## Computed mean nearest-neighbour distance, maximum atomic spin moment and work function across films that contain cobalt

We calculated the mean nearest-neighbour distance, maximum atomic spin moment and work function for 16 films that contain cobalt using PBEsol in VASP 6.6.1, and the results are gathered in the table.

| crystal | crystal structure | film | mean nearest-neighbour distance (Å) | max. spin moment of an atom (μB) | work function (eV) |
|---|---|---|---|---|---|
| Mn2AlCo(110) | F-43m | 4.0 Å | 2.49 | 3.739 | 4.29 |
| AlCo2Pt(100) | I4/mmm | 5.5 Å | 2.51 | 1.452 | 4.84 |
| Co2IrRu(001) | – | 9 Å, Ru at the surface | 2.46 | 1.228 | 4.72 |
| Co2Pd(100) | Immm | 5.2 Å | 2.38 | 1.984 | 4.54 |
| CoNiB(110) | Fmmm | 3.6 Å | 1.94 | 1.199 | 4.74 |
| Fe2Co4Rh3(001) | – | 12 Å, Fe at the surface | 2.49 | 2.878 | 4.05 |
| CoCu(11-20) | R-3m | 4.9 Å | 2.36 | 1.816 | 4.52 |
| CoNi6(100) | C2/m | 14.9 Å | 2.41 | 1.723 | 4.81 |
| Co3PdPt2(110) | – | 11 Å, Pd at the surface | 2.54 | 2.012 | 4.85 |
| FeCo(010) | Cmmm | 6.0 Å | 2.38 | 2.738 | 5.00 |
| InCo(110) | CsCl type | 13.0 Å | 2.63 | 0.121 | 4.67 |
| CoPt(001) | C2/m | 17.7 Å | 2.54 | 1.957 | 5.32 |
| CoO(001) | rock salt | 10.4 Å | 2.04 | 2.525 | 4.38 |
| Fe2Co3(0001) | – | 10 Å, Fe at the surface | 2.44 | 2.292 | 5.12 |
| CoIrRu(0001) | – | 13 Å, Co at the surface | 2.57 | 1.764 | 4.92 |
| FeCo2Ni3(100) | C2/m | 6.0 Å | 2.42 | 2.813 | 5.09 |

Knowing the mean nearest-neighbour distance of a crystal here tells you little about its work function, because the two do not track each other in any clear way.